### Crystals of space group Fd-3m: band gaps

The band gaps given here for 7 crystals of space group Fd-3m came from r2SCAN calculations run in VASP 6.6.1. Relaxed structures were taken from prior PBEsol calculations. The mean atomic mass was worked out from the formula and was not part of the computed results.

| crystal | mean atomic mass (u) | band gap (eV) |
|---|---|---|
| Si3N4 | 20.0 | 4.000 |
| CoRh | 80.9 | 0.000 |
| MnS2 | 39.7 | 0.000 |
| Sn3N4 | 58.9 | 0.933 |
| Ge3N4 | 39.1 | 2.649 |
| SnS2 | 60.9 | 1.457 |
| PbSnS2 | 97.5 | 0.000 |

In most pairs of crystals, the one with the larger band gap had the lower mean atomic mass. An example that did not follow was SnS2 against MnS2. The band gap was 1.457 eV for SnS2 and 0.000 eV for MnS2, yet the mean atomic mass of SnS2 (60.9 u) was higher than that of MnS2 (39.7 u).

The series Si3N4 4.000 eV, Ge3N4 2.649 eV, Sn3N4 0.933 eV differed in only one element, taken from successive rows of one group, and its band gap decreased step by step. The 3 crystals that contain nitrogen averaged 2.527 eV in band gap, while all other crystals averaged 0.364 eV.